# Calculation of maximum gap near the Fermi level and maximum atomic spin moment for manganese vacancies

This table contains 8 manganese vacancies. Their maximum gap near the Fermi level and maximum atomic spin moment were computed in GPAW with PBE.

```
crystal     crystal structure                                      defect  max. gap near the Fermi level (eV)  max. spin moment of an atom (μB)
Mn2AsPS6                    –         Mn vacancy, sheet, cell of 29 atoms                               0.241                              2.54
LiMn2InTe4              I-42m                Mn vacancy, cell of 31 atoms                               0.487                              4.02
Sc2MnSe4               spinel                Mn vacancy, cell of 27 atoms                               0.553                              4.00
CaMn2O4                  C2/c  Mn vacancy (site 1 of 2), cell of 27 atoms                               0.662                              3.45
MnCr2O4                spinel                Mn vacancy, cell of 27 atoms                               0.743                              4.17
CsMnI3               P6_3/mmc                Mn vacancy, cell of 29 atoms                               0.898                              4.21
MnSO4                    Cmcm                Mn vacancy, cell of 35 atoms                               1.005                              4.33
MnCO3                    R-3c                Mn vacancy, cell of 39 atoms                               1.216                              4.40
```

A tendency is seen for the maximum atomic spin moment to rise with the maximum gap near the Fermi level: a larger maximum gap near the Fermi level mostly goes with a larger maximum atomic spin moment. One exception is given by the Mn vacancy in CaMn2O4, whose maximum gap near the Fermi level (0.662 eV) is larger than that of the Mn vacancy in LiMn2InTe4 (0.487 eV) while its maximum atomic spin moment (3.45 μB) is smaller than that of the Mn vacancy in LiMn2InTe4 (4.02 μB).